Young's modulus and volume per atom of crystals that contain selenium

The table lists Young's modulus and volume per atom for 13 crystals that contain selenium, calculated with Stillinger-Weber in LAMMPS 22 Jul 2025.

```
crystal            Young's modulus (GPa)  volume per atom (Å³)
Zn5TeSe2S2 (R3m)                    91.2                  22.9
ZnCd3SeS3 (Cm)                      95.6                  24.2
Zn2HgSe3 (Imm2)                     63.5                  24.4
Cd3SeS2 (P3m1)                      93.1                  25.8
Hg3SeS2 (Cm)                        59.6                  26.1
Hg3SeS2 (R3)                        59.6                  26.1
Hg8Se3S5 (P3m1)                     58.9                  26.2
Cd4TeSeS2 (P-4m2)                   76.8                  27.6
Cd5HgTeSe5 (P3m1)                   66.4                  28.7
Cd4TeSe3 (Pmm2)                     69.6                  29.2
ZnHg3Te2Se2 (Pm)                    45.8                  29.3
Hg4Te2SeS (R3m)                     43.8                  29.9
Cd2Hg2Te3Se (Cm)                    48.6                  32.3
```

Of all entries, ZnCd3SeS3 reaches the highest Young's modulus, 95.6 GPa, while Hg4Te2SeS has the lowest Young's modulus, 43.8 GPa. On the whole, the Young's modulus is lower for crystals whose volume per atom is larger.

Not every pair fits. Although the volume per atom of Cd4TeSe3 is larger than that of Hg3SeS2 (Cm) (29.2 Å³, 26.1 Å³), its Young's modulus, 69.6 GPa, is higher than the 59.6 GPa of Hg3SeS2 (Cm). For Cd3SeS2, the volume per atom is 25.8 Å³ and the Young's modulus is 93.1 GPa. For Hg3SeS2 (Cm), they are 26.1 Å³ and 59.6 GPa. The volumes per atom nearly agree, while the Young's moduli do not.